Crystals of space group C2/c that contain oxygen: net spin moment per atom and volume per atom

This table holds calculated values of net spin moment per atom and volume per atom for 12 crystals of space group C2/c that contain oxygen. The calculations used PBE+U and were run in VASP 6.6.1.

```
crystal	net moment per atom (μB)	volume per atom (Å³)
MnCoGe2O6	0.800	11.88
MnBO3	0.800	9.53
Na2Cr3GaO8	0.500	11.56
VCoBi2O6	0.400	12.64
CrAgSi2O6	0.300	11.36
NaCrSi2O6	0.300	10.99
Na3CoP2O8	0.286	11.63
Ba3ScVO6	0.182	15.87
Sr3VCrO6	0.091	13.62
BaSrCoO3	0.000	16.56
Cr2SO4F2	0.000	12.91
Ca3CoGe2O8	0.000	12.99
```

Crystals with a larger net spin moment per atom mostly have a smaller volume per atom. Compare MnCoGe2O6 and NaCrSi2O6: the net spin moment per atom is 0.800 μB for MnCoGe2O6 and 0.300 μB for NaCrSi2O6, while the volume per atom is 11.88 Å³ and 10.99 Å³. Against the tendency, the volume per atom of MnCoGe2O6 is larger. Another exception appears for Ba3ScVO6 and Cr2SO4F2. The net spin moment per atom of Ba3ScVO6 is larger (0.182 μB against 0.000 μB), while its volume per atom of 15.87 Å³ is larger than the 12.91 Å³ of Cr2SO4F2.